Calculated elastic constant C13 and minimum optical phonon frequency for crystals of space group P-6m2 that contain silver

Calculations with EAM, run in LAMMPS, gave the elastic constant C13 and minimum optical phonon frequency of 14 crystals of space group P-6m2 that contain silver, which are listed in the table.

| crystal | C13 (GPa) | min. optical phonon at Γ (cm⁻¹) |
|---|---|---|
| Al7Ag | 57.24 | 32.6 |
| Ni2Cu3Ag3 | 67.71 | −54.9 |
| TiTaAg2 | 69.01 | 32.1 |
| NiAg9 | 71.37 | 21.2 |
| NiAg3 | 72.76 | 53.2 |
| CoAg3 | 78.04 | 56.8 |
| AlCo2Ag | 82.12 | 79.3 |
| CoCu2Ag | 84.77 | 51.3 |
| TiCo2Ag | 87.17 | 76.2 |
| CoCuAg2 | 89.35 | 56.5 |
| Co2CuAg | 96.30 | 67.3 |
| Co3Ag | 105.08 | 70.3 |
| AgAu2Pt | 108.66 | 35.4 |
| Co6NiAg | 114.85 | 99.0 |

On the whole, the elastic constant C13 was higher where the minimum optical phonon frequency was higher, although the tendency was not strict. Comparing AlCo2Ag with AgAu2Pt went against the tendency: the minimum optical phonon frequency of AlCo2Ag was higher (79.3 cm⁻¹ against 35.4 cm⁻¹), yet its elastic constant C13 was lower (82.12 GPa against 108.66 GPa). The highest elastic constant C13 in the table was found for Co6NiAg (114.85 GPa), the lowest elastic constant C13 for Al7Ag (57.24 GPa). We compared the 8 crystals that contain cobalt with the rest: their mean elastic constant C13 was 92.21 GPa, compared with 74.46 GPa for the others. Negative entries in the phonon table stood for imaginary frequencies, and where they appeared, the structure was judged not to be stable in this form.